Calculated ionisation energy and band gap of sheets that contain iodine

The table collects the calculated ionisation energy and band gap of 16 sheets that contain iodine, obtained with HSE06@PBE as implemented in GPAW. The calculations were carried out on structures that had already been relaxed with PBE+D3(BJ).

```
crystal            form  ionisation energy (eV)  band gap (eV)
Cd2AsI     single layer                   4.607           1.00
LiAuI4         2 layers                   6.565           1.26
InAgI4         3 layers                   6.260           1.38
NbIBrO         2 layers                   5.802           1.60
BiSbSe2I2  single layer                   6.410           2.13
CdGeI4         2 layers                   6.262           2.61
SnPbI4     single layer                   6.334           2.82
MgZnI4         2 layers                   6.730           2.86
PbI2           3 layers                   6.593           2.96
SI2O6          2 layers                   8.129           3.16
MgPb3I8        2 layers                   6.511           3.16
CdI2       single layer                   6.859           3.30
CaPb3I8        2 layers                   6.780           3.40
SrPbI2Br2      2 layers                   7.122           3.54
YIO            3 layers                   6.851           4.59
LaIO           2 layers                   7.113           5.18
```

The band gap is largest for LaIO (5.18 eV) and smallest for Cd2AsI (1.00 eV). In most cases, the band gap is larger where the ionisation energy is higher. One deviation is seen for LiAuI4 compared with CdGeI4: the ionisation energy is higher for LiAuI4 (6.565 eV) than for CdGeI4 (6.262 eV), whereas the band gap of LiAuI4 (1.26 eV) is smaller than that of CdGeI4 (2.61 eV). Averaged over the 4 crystals that contain oxygen, the band gap is 3.63 eV. For the other crystals, the average is 2.54 eV.